## Calculated density of states near the Fermi level, outward shift of the neighbours, defect formation energy and maximum shift of a host atom for point defects in crystals that contain carbon

The data cover 9 point defects in crystals that contain carbon. For each one the table gives the density of states near the Fermi level, outward shift of the neighbours, defect formation energy and maximum shift of a host atom. We calculated them with PBE, using Quantum ESPRESSO 7.5.

| crystal | crystal structure | defect | DOS within 0.4 eV of the Fermi level (states/eV per atom) | mean outward shift of neighbours (Å) | defect formation energy (eV) | max. shift of a host atom (Å) |
|---|---|---|---|---|---|---|
| NbSiC2 | P6_3mc | Si-on-Nb antisite, cell of 32 atoms | 0.38 | -0.165 | -0.107 | 0.20 |
| Hf4TiCN4 | R3m | N vacancy (site 1 of 4), cell of 29 atoms | 0.30 | 0.088 | 2.725 | 0.15 |
| Zr3CN | R3c | N vacancy, cell of 29 atoms | 0.63 | 0.077 | 3.446 | 0.09 |
| Si2GeC | P-4m2 | Ge-on-Si antisite, −1% biaxial strain in the (001) plane, cell of 32 atoms | 0.19 | 0.083 | 0.555 | 0.08 |
| Ti5CN4 | R-3m | N vacancy (site 2 of 2), cell of 39 atoms | 0.39 | 0.068 | 2.474 | 0.07 |
| TiMoC2 | R-3m | Mo-on-Ti antisite, cell of 28 atoms | 0.38 | 0.012 | 2.263 | 0.04 |
| Ti2CN | P4/mmm | N-on-C antisite, cell of 32 atoms | 0.32 | 0.015 | -1.598 | 0.03 |
| Ti4C3N | R-3m | N-on-C antisite (site 2 of 2), cell of 32 atoms | 0.25 | 0.001 | -1.857 | 0.01 |
| ZrHfC2 | R-3m | Hf-on-Zr antisite, cell of 28 atoms | 0.15 | -0.012 | -0.122 | 0.01 |

Crystals with a higher defect formation energy mostly have a larger outward shift of the neighbours as well. There are exceptions. Compare the Si-on-Nb antisite in NbSiC2 and the N-on-C antisite in Ti2CN. The Si-on-Nb antisite in NbSiC2 has the higher defect formation energy, -0.107 eV against -1.598 eV. But its outward shift of the neighbours is smaller, -0.165 Å against 0.015 Å. The 5 crystals that contain nitrogen have a mean outward shift of the neighbours of 0.050 Å. The others have a mean of -0.021 Å.

The defects listed have no charge. Their energies use the pure elements as the source and sink of atoms.